Computed bulk modulus and Debye temperature of crystals of three elements

For 9 crystals of three elements, I calculated the bulk modulus and Debye temperature with r2SCAN in VASP 6.6.1, and the results are in the table below.

```
crystal   structure  bulk modulus (GPa)  elastic Debye temperature (K)
ZrTaC2       P4/mmm               282.5                          649.9
ZrNbC2        P-3m1               269.0                          757.1
Al2AsP       Pmn2_1                83.6                          472.8
TiSnO3         P4mm                77.0                          377.6
In2AsP         P3m1                62.4                          272.3
Hg4TeSe3       P3m1                46.4                          137.4
In2BiAs       P-4m2                44.8                          185.8
Cs2ReCl6      Fm-3m                13.3                          142.5
Cs2HfI6       Fm-3m                10.2                          100.1
```

The highest Debye temperature belongs to ZrNbC2 (757.1 K), while Cs2HfI6 has the lowest (100.1 K). Where the bulk modulus is higher, the Debye temperature tends to be higher too. Against this, ZrTaC2 has a higher bulk modulus than ZrNbC2 (282.5 GPa against 269.0 GPa), while its Debye temperature is lower: 649.9 K against 757.1 K.